### Crystals of space group Pm that contain selenium: maximum atomic spin moment, lattice parameter b, formation energy and lattice parameter a

For 10 crystals of space group Pm that contain selenium, the maximum atomic spin moment, lattice parameter b, formation energy and lattice parameter a below were calculated with PBE+D3(BJ) using GPAW.

| crystal | max. spin moment of an atom (μB) | b (Å) | formation energy (eV/atom) | a (Å) |
|---|---|---|---|---|
| ZrVSe2S2 | 1.08 | 3.476 | -1.117 | 5.76 |
| HfVSe3S | 1.15 | 3.499 | -1.029 | 5.88 |
| TiVSe3S | 0.91 | 3.360 | -0.964 | 5.81 |
| V2W2SeS7 | 0.66 | 3.163 | -0.929 | 5.49 |
| ZrVTe2Se2 | 1.29 | 3.626 | -0.776 | 6.24 |
| VAlSe2S2 | 0.33 | 3.293 | -0.753 | 5.75 |
| VGaSe2S2 | 0.33 | 3.304 | -0.563 | 5.69 |
| VPtSe3S | 1.05 | 3.556 | -0.516 | 5.50 |
| VSnSe3S | 0.87 | 3.505 | -0.502 | 5.72 |
| VAlTe2Se2 | 1.10 | 3.487 | -0.447 | 5.93 |

Maximum atomic spin moment and lattice parameter a tend to rise together: a larger maximum atomic spin moment mostly means a larger lattice parameter a. Against this, VPtSe3S has a larger maximum atomic spin moment than VAlSe2S2 (1.05 μB against 0.33 μB) but a smaller lattice parameter a (5.50 Å against 5.75 Å).